Point defects in crystals that contain tellurium, distance to the site's neighbours and density of states near the Fermi level

This table holds calculated distance to the site's neighbours and density of states near the Fermi level for 8 point defects in crystals that contain tellurium. The method was r2SCAN, and the program was VASP.

| crystal | crystal structure | defect | mean distance to neighbours (Å) | DOS within 0.4 eV of the Fermi level (states/eV per atom) |
|---|---|---|---|---|
| Ga3Te4 | Fd-3m | 16.7% Zn | 2.6564 | 0.20 |
| PtBiTe | P2_13 | Cl-doped, cell of 24 atoms | 2.8627 | 0.40 |
| ReMoTe2S2 | Imm2 | 25% Sb | 2.6712 | 0.49 |
| In2GeTe4 | – | 25% Cl, sheet | 3.1462 | 0.39 |
| ScTe | P6_3/mmc | 25% W | 2.7763 | 0.63 |
| NbWTe2S2 | – | 25% Ta, sheet | 2.6191 | 0.54 |
| PtTe | NiAs type | Li-doped, cell of 32 atoms | 2.8591 | 0.51 |
| Fe2TeO6 | P4_2/mnm | 4.17% N | 1.9411 | 0.10 |

Across these crystals, density of states near the Fermi level and distance to the site's neighbours appear unrelated.